The density of states near the Fermi level, surface energy, mean nearest-neighbour distance and maximum atomic spin moment of 6 films that contain nitrogen were calculated with PBEsol in the unnamed plane-wave code and are listed below.

```
crystal         crystal structure   film  DOS within 0.2 eV of the Fermi level (states/eV per atom)  surface energy (J/m²)  mean nearest-neighbour distance (Å)  max. spin moment of an atom (μB)
TiCrCN(11-20)                 R3m  5.9 Å                                                       0.70                  2.707                                1.877                              0.00
Ti3Cr2N5(100)                C2/m  8.5 Å                                                       0.42                  2.688                                1.929                              1.66
VFe2N3(11-20)                P3m1  6.0 Å                                                       0.80                  1.731                                1.777                              0.76
TaCrN2(010)                    Cm  4.1 Å                                                       0.70                  1.676                                1.959                              1.25
Zr2Ti2VN5(010)               Imm2  4.4 Å                                                       0.61                  1.422                                2.090                              0.29
ZrTi3CrN5(110)               I4mm  8.6 Å                                                       0.38                  1.325                                2.018                              2.41
```

The mean nearest-neighbour distance tends to be smaller where the surface energy is higher. This does not hold for TiCrCN(11-20) and VFe2N3(11-20). The surface energy of TiCrCN(11-20), 2.707 J/m², exceeds the 1.731 J/m² of VFe2N3(11-20), but the mean nearest-neighbour distance of TiCrCN(11-20) is larger: 1.877 Å against 1.777 Å. Of all entries, TiCrCN(11-20) has the highest surface energy and ZrTi3CrN5(110) the lowest: 2.707 J/m² and 1.325 J/m².